## Electron affinity and band gap in a set of films that contain tellurium

Listed below are 7 films that contain tellurium together with their electron affinity and band gap, each obtained from a PBE+D3(BJ) calculation in CP2K 2026.2.

```
crystal           crystal structure                    film  electron affinity (eV)  band gap (eV)
ZnCdTe2(110)                  I-42d                   8.9 Å                    3.50           1.72
ZnCdTeSe(110)                     –  9 Å, Se at the surface                    4.16           1.27
BiSb3Te4Se2(010)                 Cm                   4.2 Å                    3.51           1.23
ZnCdTeS(110)                      –   9 Å, S at the surface                    4.38           1.07
Bi2TeO2(101)                 I4/mmm                   3.8 Å                    3.83           0.97
TeO2(001)                  P4_32_12                   5.6 Å                    5.24           0.83
Hg2TeSe(110)                 Pmc2_1                   7.8 Å                    4.43           0.66
```

The electron affinity and the band gap broadly move in opposite directions: entries whose electron affinity is larger mostly have a band gap that is smaller. One departure from the trend involves ZnCdTeSe(110) and BiSb3Te4Se2(010). The electron affinity is 4.16 eV for ZnCdTeSe(110) and 3.51 eV for BiSb3Te4Se2(010), whereas the band gap is 1.27 eV and 1.23 eV respectively, so the band gap of ZnCdTeSe(110) is larger despite its larger electron affinity. Comparing ZnCdTe2(110) with BiSb3Te4Se2(010) shows that similar electron affinities (3.50 eV, 3.51 eV) can coexist with quite different band gaps (1.72 eV, 1.23 eV).